Here are density of states near the Fermi level and Fermi velocity for 15 crystals of three elements. The calculations used PBE and were carried out in FLEUR MaX-R8.1. Before these calculations, all structures had been relaxed with PBEsol. The column of mean atomic mass comes from the chemical formula alone.

| crystal | structure | DOS within 0.2 eV of the Fermi level (states/eV per atom) | mean atomic mass (u) | mean Fermi velocity (×10⁵ m/s) |
|---|---|---|---|---|
| CuAu2Sn | P-6m2 | 0.345 | 144 | 9.430 |
| ZrMoN2 | P4/mmm | 0.634 | 54 | 4.989 |
| TiTaW2 | P4/mmm | 1.196 | 149 | 4.898 |
| TaW2Mo | P4mm | 0.421 | 161 | 7.508 |
| Al2CdCu | P-3m1 | 0.335 | 57 | 10.013 |
| ScCrH2 | Pmmm | 0.414 | 25 | 3.268 |
| CaCdSn2 | Amm2 | 0.391 | 97 | 6.859 |
| YCdSn2 | Amm2 | 0.587 | 110 | 5.104 |
| Ga2SbCl | R-3m | 0.458 | 74 | 5.584 |
| Cu2AgPt | R-3m | 0.330 | 108 | 9.008 |
| Fe2PdPt | P4/mmm | 0.603 | 103 | 4.325 |
| V2GeO | Cmmm | 0.716 | 48 | 2.984 |
| TiZnPd2 | Heusler | 0.777 | 82 | 3.617 |
| NbMoN2 | Imm2 | 0.361 | 54 | 4.906 |
| FeNiSe2 | P-3m1 | 1.055 | 68 | 2.581 |

A higher Fermi velocity tends to go with a lower density of states near the Fermi level. ZrMoN2 and ScCrH2 run against this tendency. The Fermi velocity of ZrMoN2 is higher, at 4.989 ×10⁵ m/s against 3.268 ×10⁵ m/s. Yet its density of states near the Fermi level is higher, at 0.634 states/eV per atom against 0.414 states/eV per atom. ZrMoN2 and TiTaW2 have nearly the same Fermi velocity, 4.989 ×10⁵ m/s and 4.898 ×10⁵ m/s. Their densities of states near the Fermi level differ clearly, at 0.634 states/eV per atom and 1.196 states/eV per atom.